Table of calculated density and minimum optical phonon frequency: crystals of space group Pnma that contain silicon

The table lists the density and minimum optical phonon frequency of 6 crystals of space group Pnma that contain silicon, calculated with MACE-MPA-0 in MACE. The formula alone fixes the mean atomic mass, so this column is not a calculated result.

| crystal | density (g/cm³) | min. optical phonon at Γ (cm⁻¹) | mean atomic mass (u) |
|---|---|---|---|
| HfTaSi | 12.29 | 81.71 | 129.17 |
| ZrTaSi | 9.31 | 92.05 | 100.09 |
| Ga2SiO5 | 4.39 | 84.63 | 30.94 |
| ZrPtSi | 10.49 | 81.65 | 104.80 |
| TiTaSi | 8.82 | 93.72 | 85.63 |
| TiSi | 4.28 | 136.80 | 37.98 |

The table shows a tendency for the density to increase along with the mean atomic mass. Counter to this tendency, the density of TiSi (4.28 g/cm³) is lower than that of Ga2SiO5 (4.39 g/cm³), even though the mean atomic mass of TiSi is higher (37.98 u vs 30.94 u).

Mean atomic mass in u, divided by volume per atom in Å³ and multiplied by 1.6605, gives the density in g/cm³. Of all entries, HfTaSi reaches the highest density (12.29 g/cm³), while TiSi shows the lowest (4.28 g/cm³).